# Table of mean nearest-neighbour distance and surface energy for films with (100) faces

This table records the mean nearest-neighbour distance and surface energy calculated for 15 films with (100) faces. UPET 0.3.1 was used with PET-OMAD-S throughout.

```
crystal        crystal structure    film  mean nearest-neighbour distance (Å)  surface energy (J/m²)
Al2GaAs3(100)               Imm2   6.1 Å                               2.4457                    0.8
TeSe(100)                     C2  11.1 Å                               2.6683                    0.5
Sr2AlPd2(100)               Fdd2   5.1 Å                               2.6803                    0.9
YSc2InN4(100)              I-4m2  11.6 Å                               2.2182                    1.0
TiZnTe4(100)                P2/m  17.7 Å                               2.7112                    0.0
VWN2(100)                   Imm2   7.0 Å                               2.0345                    2.9
SiGeO4(100)              P-42_1m   8.6 Å                               1.7688                    1.1
Cu3Sn(100)                  Pmmn   4.3 Å                               2.5584                    1.0
Ti2O3(100)                  Pnma   7.9 Å                               1.9460                    1.6
PdPt(100)                 P4/nmm   8.2 Å                               2.6631                    2.1
Ag2PdSn(100)                Pmmn   9.4 Å                               2.7539                    0.9
Te(100)                     Cmmm   6.8 Å                               3.0347                    0.2
Ru2SiGe(100)                P2_1   4.8 Å                               2.4255                    2.0
IrW(100)                    Pmma  11.1 Å                               2.6614                    2.8
Au2SnTe3(100)               Imm2   6.8 Å                               2.7029                    0.2
```

Where the mean nearest-neighbour distance was larger, the surface energy was usually lower. One counterexample was PdPt(100), whose mean nearest-neighbour distance of 2.6631 Å was larger than that of YSc2InN4(100), at 2.2182 Å. Its surface energy, 2.1 J/m², was nevertheless higher than the 1.0 J/m² found for YSc2InN4(100).